We consider here 12 crystals that contain nickel, whose Debye temperature, elastic constant C44 and minimum optical phonon frequency were computed with PET-OMat-S in UPET and are listed in the table that follows.

| crystal | elastic Debye temperature (K) | C44 (GPa) | min. optical phonon at Γ (cm⁻¹) |
|---|---|---|---|
| CdNi2Au2Ge (P-6m2) | 166 | 8 | -75 |
| NiPd3PtSi5 (P4mm) | 158 | 12 | 24 |
| In2NiAg (Heusler) | 168 | 21 | 79 |
| In2Ni2Cu (P3m1) | 250 | 26 | 76 |
| Al4CoNi (R-3m) | 432 | 42 | 123 |
| Ni3Au (R-3m) | 316 | 55 | 64 |
| Ta6AlNi (Pm-3) | 308 | 58 | 75 |
| Hf2NiRu (P4/mmm) | 278 | 59 | 78 |
| Ni2CuMo (P-6m2) | 325 | 70 | 97 |
| Ni2CuIr3 (P3m1) | 357 | 74 | 46 |
| GaNi6Si2 (P-62m) | 460 | 92 | 124 |
| Fe2Co3Ni3 (P-4m2) | 470 | 138 | 157 |

There is a general tendency for the Debye temperature to be higher in those crystals whose elastic constant C44 is higher. Compare Hf2NiRu with Al4CoNi: the elastic constant C44 is higher for Hf2NiRu (59 GPa, against 42 GPa), whereas the Debye temperature is lower (278 K, against 432 K). At 138 GPa, the elastic constant C44 of Fe2Co3Ni3 is the highest in the table, whereas that of CdNi2Au2Ge, at 8 GPa, is the lowest.

A negative figure among the phonon frequencies tabulated here should be understood as an imaginary frequency, from which it follows that the structure is not stable in this form.